**Work function and surface energy in a set of films that contain silicon**

Calculations with optB88-vdW, run in CP2K, provide the work function and surface energy of the 6 films that contain silicon listed below.

| crystal | crystal structure | film | work function (eV) | surface energy (J/m²) |
|---|---|---|---|---|
| ZrSi(100) | Pnma | 6.9 Å | 3.094 | 2.4 |
| HfSi(100) | Pnma | 6.9 Å | 3.124 | 2.6 |
| LiYSi(10-10) | P-62m | 18.0 Å | 3.146 | 1.5 |
| SrSi2(100) | I4_1/amd | 6.6 Å | 3.746 | 0.9 |
| PdSi(001) | Pnma | 9.1 Å | 4.735 | 1.7 |
| Si2GeC(11-20) | P6_3mc | 5.1 Å | 4.789 | 0.8 |

A larger work function is usually accompanied by a lower surface energy in this table. Not every pair follows the trend. HfSi(100), whose work function is larger than that of ZrSi(100) (3.124 eV versus 3.094 eV), has a surface energy of 2.6 J/m², which is higher than the 2.4 J/m² found for ZrSi(100).